**Crystals that contain carbon: Fermi velocity and density of states near the Fermi level**

We calculated Fermi velocity and density of states near the Fermi level for 12 crystals that contain carbon with PBE+SOC, using VASP 6.6.1. The table gives the results. The crystal structures were relaxed beforehand with PBE. The mean atomic mass is not a calculated result but follows from the formula.

| crystal | structure | mean Fermi velocity (×10⁵ m/s) | DOS within 0.2 eV of the Fermi level (states/eV per atom) | mean atomic mass (u) |
|---|---|---|---|---|
| MoSiC2 | P-4m2 | 3.7 | 0.691 | 37.0 |
| NbSiC2 | P-4m2 | 3.3 | 0.656 | 36.3 |
| NbSnPbC | P3m1 | 4.2 | 0.621 | 107.7 |
| TaSiC2 | P-4m2 | 3.7 | 0.545 | 58.3 |
| NbSiC2 | R3m | 3.3 | 0.467 | 36.3 |
| HfTiCN | P3m1 | 4.0 | 0.402 | 63.1 |
| TaSiC2 | R3m | 3.7 | 0.379 | 58.3 |
| NbC | rock salt | 7.9 | 0.368 | 52.5 |
| HfMoCN | P3m1 | 3.8 | 0.366 | 75.1 |
| ZrHfCN | P3m1 | 5.0 | 0.321 | 73.9 |
| HfNbCN | P3m1 | 4.7 | 0.172 | 74.4 |
| ZrC | rock salt | 5.4 | 0.150 | 51.6 |

Crystals with a higher density of states near the Fermi level mostly have a lower Fermi velocity. One exception is NbSnPbC compared with TaSiC2 (R3m): its density of states near the Fermi level is higher (0.621 states/eV per atom against 0.379 states/eV per atom), but its Fermi velocity is higher (4.2 ×10⁵ m/s against 3.7 ×10⁵ m/s). The density of states near the Fermi level is higher for NbC (0.368 states/eV per atom) than for HfNbCN (0.172 states/eV per atom), but the Fermi velocity is higher for NbC (7.9 ×10⁵ m/s) than for HfNbCN (4.7 ×10⁵ m/s), so this pair is another exception. NbC and HfMoCN have nearly the same density of states near the Fermi level (0.368 states/eV per atom and 0.366 states/eV per atom) but clearly different Fermi velocity (7.9 ×10⁵ m/s and 3.8 ×10⁵ m/s).